**Minimum direct gap and electron affinity across a set of films with (10-10) faces**

Using the unnamed code with HSE06, the minimum direct gap and electron affinity were calculated for 7 films with (10-10) faces. The table below shows what came out. The crystal structures used here were relaxed beforehand with a different method, r2SCAN.

\begin{tabular}{lrrrr}
\hline
crystal & crystal structure & film & minimum direct gap (eV) & electron affinity (eV) \\
\hline
GaIn5N6(10-10) & P31m & 10.4 Å & 1.28 & 4.420 \\
CdCN2(10-10) & R-3m & 6.1 Å & 1.61 & 4.283 \\
In6SbAs2P3(10-10) & P31m & 13.0 Å & 1.45 & 3.844 \\
AlP(10-10) & wurtzite & 10.0 Å & 2.72 & 3.613 \\
Ge(10-10) & P6\_3/mmc & 13.9 Å, H-capped & 1.25 & 3.340 \\
Sc2InN3(10-10) & P-3m1 & 11.1 Å & 0.92 & 3.178 \\
ThNa2F6(10-10) & P-62m & 15.6 Å & 8.62 & 0.835 \\
\hline
\end{tabular}

Among these crystals, the electron affinity is largest for GaIn5N6(10-10), where it reaches 4.420 eV. It is smallest for ThNa2F6(10-10), at 0.835 eV. In this table, the minimum direct gap and the electron affinity do not seem to be related in any clear way. The 3 crystals that contain nitrogen have a mean electron affinity of 3.960 eV, while the rest have a mean of 2.908 eV.